**Calculated band gap and ionisation energy for films with (110) faces**

The table lists the band gap and ionisation energy of 8 films with (110) faces. All values were calculated with LAK in VASP 6.6.1. Relaxation of the structures was done beforehand, with PBEsol.

| crystal | crystal structure | film | band gap (eV) | ionisation energy (eV) |
|---|---|---|---|---|
| TiC(110) | zinc blende | 14.9 Å | 0.5 | 3.8 |
| In2SbP(110) | – | 8 Å, Sb at the surface | 0.8 | 4.4 |
| BP(110) | – | 10 Å, P at the surface | 1.0 | 5.9 |
| SiSn(110) | zinc blende | 8.5 Å, H-capped | 1.7 | 4.8 |
| HgSe(110) | – | 9 Å, Se at the surface | 0.9 | 5.5 |
| InAs(110) | zinc blende | 17.2 Å | 1.0 | 5.2 |
| LiI(110) | rock salt | 10.5 Å | 4.1 | 5.9 |
| BN(110) | zinc blende | 8.9 Å | 3.2 | 6.9 |

Of all entries, the band gap of LiI(110) is largest (4.1 eV). That of TiC(110) is smallest (0.5 eV). When the crystals are compared, a higher ionisation energy is usually matched by a larger band gap. HgSe(110) is an exception. Its ionisation energy is higher than that of SiSn(110) (5.5 eV against 4.8 eV). Yet its band gap, 0.9 eV, is smaller than that of SiSn(110), 1.7 eV.